We ran MACE-MPA-0 calculations in MACE on 11 crystals that contain copper and collected their density and elastic constant C11 in the table below. The mean atomic mass column is taken from the formula, not from any of the runs.

\begin{tabular}{lrrrr}
\hline
crystal & structure & density (g/cm³) & C11 (GPa) & mean atomic mass (u) \\
\hline
MgCu4O5 & R3m & 5.1 & 176 & 36 \\
CuO & P4\_2/mmc & 5.9 & 176 & 40 \\
CoCu2 & I4/mmm & 8.9 & 260 & 62 \\
Ti6CuIr & Pm-3 & 7.3 & 202 & 68 \\
Ti2InCu & I4/mmm & 6.7 & 127 & 69 \\
Co2CuAg & P4mm & 9.1 & 205 & 72 \\
HfCuPbO4 & I4mm & 8.8 & 208 & 73 \\
Mn2CoCuSb2 & P-4m2 & 7.4 & 157 & 79 \\
CuRu & P4/mmm & 10.5 & 286 & 82 \\
Mg2GaCuTe4 & I-42m & 4.6 & 54 & 87 \\
CuAgIBr & R3m & 5.3 & 46 & 95 \\
\hline
\end{tabular}

Crystals with a higher density tend to have a higher elastic constant C11 as well, though this is a tendency and not a strict rule. For Ti2InCu and MgCu4O5 the rule breaks down. The density is 6.7 g/cm³ for Ti2InCu and 5.1 g/cm³ for MgCu4O5, while the elastic constant C11 is 127 GPa for Ti2InCu and 176 GPa for MgCu4O5, so the elastic constant C11 of Ti2InCu is lower. No crystal in the table has an elastic constant C11 above that of CuRu (286 GPa) or below that of CuAgIBr (46 GPa). Keep in mind that these calculations say nothing about whether every one of these crystals can actually be made. Some exist only on paper.